### Band gaps of crystals that contain selenium

Using FLEUR MaX-R8.1 at the PBEsol level, we obtained the band gaps of 8 crystals that contain selenium, as listed below. Mean atomic masses were taken from the formulas and are not results of the calculations.

| crystal | band gap (eV) | mean atomic mass (u) |
|---|---|---|
| Mg2SeS (R-3m) | 1.9 | 39.9 |
| Na2CdSe2 (Ibam) | 1.3 | 63.3 |
| CuSe (P6_3/mmc) | 0.0 | 71.3 |
| MgZnCdSe3 (P3m1) | 1.0 | 73.2 |
| SrSe2 (I4/mcm) | 0.4 | 81.9 |
| La4PSe3 (Pm-3m) | 0.0 | 102.9 |
| Pb4SeS3 (R-3m) | 0.2 | 125.5 |
| ErTlSe2 (R-3m) | 0.0 | 132.4 |

Across the table, mean atomic mass and band gap broadly move in opposite directions. One departure from this trend involves SrSe2 and CuSe: although the mean atomic mass of SrSe2 is higher (81.9 u versus 71.3 u), its band gap, 0.4 eV, is larger than that of CuSe, 0.0 eV.